This table holds calculated minimum optical phonon frequency and minimum direct gap for 7 crystals that contain antimony. The calculations used r2SCAN and were run in the unnamed code. Mean atomic masses are taken from the formulas and are not calculated results.

| crystal | structure | min. optical phonon at Γ (cm⁻¹) | minimum direct gap (eV) | mean atomic mass (u) |
|---|---|---|---|---|
| Na2BiSbO4 | C2 | 67.56 | 1.5 | 55.1 |
| K2BiSbO4 | C2 | 64.44 | 2.1 | 59.1 |
| Ag2BiSbO4 | C2 | 21.66 | 1.3 | 76.3 |
| Cs2BiSbO4 | C2 | 45.53 | 2.7 | 82.6 |
| AlGaInSb3 | Cm | 50.01 | 0.7 | 96.1 |
| AlIn2Sb3 | Imm2 | 44.55 | 0.6 | 103.7 |
| In6BSb7 | R3 | 47.07 | 0.2 | 110.9 |

The largest minimum direct gap in the table belongs to Cs2BiSbO4 (2.7 eV), the smallest to In6BSb7 (0.2 eV). The mean atomic mass and the minimum direct gap tend to move in opposite directions in this set.

An exception to this is Cs2BiSbO4. Its mean atomic mass (82.6 u) is higher than that of Na2BiSbO4 (55.1 u), yet its minimum direct gap (2.7 eV) is larger than the 1.5 eV of Na2BiSbO4. The 3 crystals that contain indium have a mean minimum direct gap of 0.5 eV, the others a mean of 1.9 eV.

The calculations here do not establish that each crystal can be made. A few of them exist only on paper.